Using PBEsol in VASP 6.6.1, minimum direct gap, static permittivity and birefringence were calculated for 9 crystals that contain oxygen, and the table gives the results.

| crystal | minimum direct gap (eV) | static relative permittivity | birefringence, extraordinary less ordinary index |
|---|---|---|---|
| Na4WMoO8 (F-43m) | 4.6 | 6.18 | 0.000 |
| CsCdN3O6 (R3) | 2.3 | 6.83 | -0.004 |
| MgAl2O4 (spinel) | 5.2 | 8.16 | 0.000 |
| NbAsO5 (P4/nmm) | 3.3 | 15.43 | -0.043 |
| Y3GaO6 (R3) | 4.3 | 17.11 | -0.062 |
| BaW2PbO8 (I-4) | 3.8 | 20.66 | -0.032 |
| La2TeO2 (I4/mmm) | 2.1 | 21.43 | -0.244 |
| ZrHfTi2O8 (I-4) | 3.3 | 32.25 | -0.195 |
| Hf2GeO6 (P-3m1) | 2.3 | 47.92 | -0.054 |

The birefringence and the static permittivity tend to move in opposite directions: a crystal whose birefringence is higher usually has a lower static permittivity. Hf2GeO6 runs against this: its birefringence is higher than that of La2TeO2 (-0.054 against -0.244), yet its static permittivity, 47.92, is higher than the 21.43 of La2TeO2. Hf2GeO6 shows the highest static permittivity here (47.92), Na4WMoO8 the lowest (6.18).